For 15 crystals that contain magnesium, the band gap and mean nearest-neighbour distance were calculated with PBE in CP2K 2026.2. The values are given below. Unlike the other columns, the mean atomic mass is fixed by the formula.

<table>
<tr><th>crystal</th><th>band gap (eV)</th><th>mean atomic mass (u)</th><th>mean nearest-neighbour distance (Å)</th></tr>
<tr><td>MgB2C2 (Pnnm)</td><td>1.4</td><td>14.0</td><td>1.73</td></tr>
<tr><td>MgAlInO4 (R3m)</td><td>2.3</td><td>32.9</td><td>1.97</td></tr>
<tr><td>MgHf2CdO6 (R3)</td><td>3.5</td><td>59.0</td><td>2.06</td></tr>
<tr><td>CaMgF4 (Pmmn)</td><td>6.2</td><td>23.4</td><td>2.20</td></tr>
<tr><td>MgPb2F6 (I4/mmm)</td><td>4.6</td><td>61.4</td><td>2.23</td></tr>
<tr><td>MgGeP2 (I-42d)</td><td>1.5</td><td>39.7</td><td>2.41</td></tr>
<tr><td>MgSc6CdC2 (Fm-3m)</td><td>0.0</td><td>43.0</td><td>2.48</td></tr>
<tr><td>LiMg2P2 (I4/mmm)</td><td>0.0</td><td>23.5</td><td>2.74</td></tr>
<tr><td>MgPt (CsCl type)</td><td>0.0</td><td>109.7</td><td>2.75</td></tr>
<tr><td>Mg4Te3Se (P-4m2)</td><td>1.9</td><td>69.9</td><td>2.76</td></tr>
<tr><td>Mg2PbSe2S (P-3m1)</td><td>1.1</td><td>74.3</td><td>2.81</td></tr>
<tr><td>MgGe2SnSb4 (Cm)</td><td>0.0</td><td>96.9</td><td>2.91</td></tr>
<tr><td>MgNb (CsCl type)</td><td>0.0</td><td>58.6</td><td>2.92</td></tr>
<tr><td>Mg3In (Cu3Au type)</td><td>0.0</td><td>46.9</td><td>3.21</td></tr>
<tr><td>Y2Mg (R32)</td><td>0.0</td><td>67.4</td><td>3.44</td></tr>
</table>

Where the mean nearest-neighbour distance is larger, the band gap is mostly smaller. MgPb2F6 and MgB2C2 run against this. MgPb2F6 has the larger mean nearest-neighbour distance (2.23 Å against 1.73 Å), but its band gap, 4.6 eV, is larger than the 1.4 eV of MgB2C2. The tendency is also not followed by Mg2PbSe2S when compared with MgSc6CdC2. Although a larger mean nearest-neighbour distance is recorded for Mg2PbSe2S (2.81 Å, against 2.48 Å for MgSc6CdC2), its band gap of 1.1 eV is larger than that of MgSc6CdC2, which is 0.0 eV.